### Maximum atomic spin moment, density of states near the Fermi level and degree of spin polarisation near the Fermi level in a set of crystals that contain oxygen

Listed here are 8 crystals that contain oxygen with their maximum atomic spin moment, density of states near the Fermi level and degree of spin polarisation near the Fermi level, calculated at the PBEsol level using GPAW 26.7.0. I obtained the mean atomic mass from the formula, not from the calculations.

| crystal | structure | max. spin moment of an atom (μB) | mean atomic mass (u) | DOS within 0.2 eV of the Fermi level (states/eV per atom) | degree of spin polarisation (%) |
|---|---|---|---|---|---|
| Mn2FeO3 | P-3m1 | 4.04 | 35.62 | 0.7 | 7.52 |
| Sc2FeRuO6 | R3 | 3.52 | 34.28 | 0.5 | 43.69 |
| Sr2FePbO6 | I4/m | 2.69 | 53.43 | 0.3 | 49.09 |
| CaHfFe2O6 | R32 | 2.50 | 42.63 | 0.5 | 66.22 |
| BaCoSeO | Cmcm | 2.20 | 72.81 | 0.6 | 59.63 |
| FeNiBi2O6 | R3 | 1.96 | 62.85 | 0.5 | 97.39 |
| NiPtO2 | R-3m | 0.85 | 71.44 | 0.5 | 64.15 |
| NaNiO2 | C2/m | 0.72 | 28.42 | 0.2 | 89.38 |

At 4.04 μB, the maximum atomic spin moment of Mn2FeO3 is the largest in the set. The smallest maximum atomic spin moment belongs to NaNiO2, with 0.72 μB. Where one crystal has a larger maximum atomic spin moment than another, its degree of spin polarisation near the Fermi level is in most cases lower. The tendency does not hold for CaHfFe2O6 and BaCoSeO. The maximum atomic spin moment is 2.50 μB for CaHfFe2O6 and 2.20 μB for BaCoSeO, so it is larger for CaHfFe2O6, whereas the degree of spin polarisation near the Fermi level of CaHfFe2O6 (66.22 %) is higher than that of BaCoSeO (59.63 %). Taking the 3 crystals that contain nickel as a group, I obtain a mean maximum atomic spin moment of 1.18 μB, against 2.99 μB for all other entries.